Listed below are 10 crystals that contain lead with their band gaps, as computed with LDA (VWN) in FLEUR. The crystal structures were relaxed beforehand with PBE+D3(BJ), a different method from the one used for these values. Unlike the other columns, the mean atomic mass is obtained directly from the formula and not from the calculations.

```
crystal	structure	band gap (eV)	mean atomic mass (u)
Ga4PbTe7	P-3m1	0.000	115
PbO	P4/nmm	1.230	112
PbS2	P4_2/nmc	0.000	90
CdPbI4	P3m1	1.758	138
SiPbCS	R3m	0.407	70
SiPbN2	P3m1	0.792	66
SiPbP2	R3m	0.000	74
PbI2	P3m1	2.014	154
CdPbI4	P2/m	1.898	138
HgPbI4	P3m1	1.068	153
```

- Crystals with a higher mean atomic mass generally have a larger band gap as well.
- Ga4PbTe7 and SiPbN2 are one exception. Ga4PbTe7 has the higher mean atomic mass of the two, 115 u compared with 66 u, while its band gap, 0.000 eV, is smaller than that of SiPbN2, 0.792 eV.
- PbI2 and HgPbI4 differ little in mean atomic mass, 154 u compared with 153 u, but considerably in band gap, 2.014 eV compared with 1.068 eV.
- For the 4 crystals that contain iodine, the band gap averages 1.684 eV. The remaining crystals average 0.405 eV.